The table below lists the maximum atomic spin moment and maximum gap near the Fermi level of 11 zinc-doped crystals, all of which were calculated with HSE06 in VASP. All calculations start from structures that had previously been relaxed with PBEsol.

| crystal | crystal structure | defect | max. spin moment of an atom (μB) | max. gap near the Fermi level (eV) |
|---|---|---|---|---|
| LiCSN | P6_3mc | Zn-doped, cell of 32 atoms | 0.310 | 3.37 |
| ScAl2InO6 | P-3m1 | Zn-doped, cell of 30 atoms | 0.271 | 3.92 |
| ZrO2 | P4_2/nmc | Zn-doped, cell of 24 atoms | 0.267 | 4.58 |
| ScGaInN3 | P3m1 | Zn-doped, cell of 24 atoms | 0.196 | 2.18 |
| ScInCu2O4 | P-3m1 | Zn-doped, −1% biaxial strain in the (0001) plane, cell of 32 atoms | 0.182 | 2.21 |
| AlGaO3 | – | Zn-doped, sheet, cell of 35 atoms | 0.178 | 3.42 |
| AlBN2 | P3m1 | Zn-doped, cell of 36 atoms | 0.158 | 4.59 |
| BN | wurtzite | Zn-doped, cell of 36 atoms | 0.156 | 5.69 |
| Al3GaO6 | R3 | Zn-doped, cell of 40 atoms | 0.109 | 6.09 |
| Cs2CuAuO2 | C2/m | Zn-doped, cell of 36 atoms | 0.066 | 1.68 |
| Li3P | P6_3/mmc | Zn-doped, +2% biaxial strain in the (0001) plane, cell of 72 atoms | 0.050 | 0.82 |

Knowing the maximum atomic spin moment of a crystal in this table tells us little about its maximum gap near the Fermi level. The largest maximum atomic spin moment in the table belongs to Zn-doped LiCSN (0.310 μB), and the smallest to Zn-doped Li3P (0.050 μB).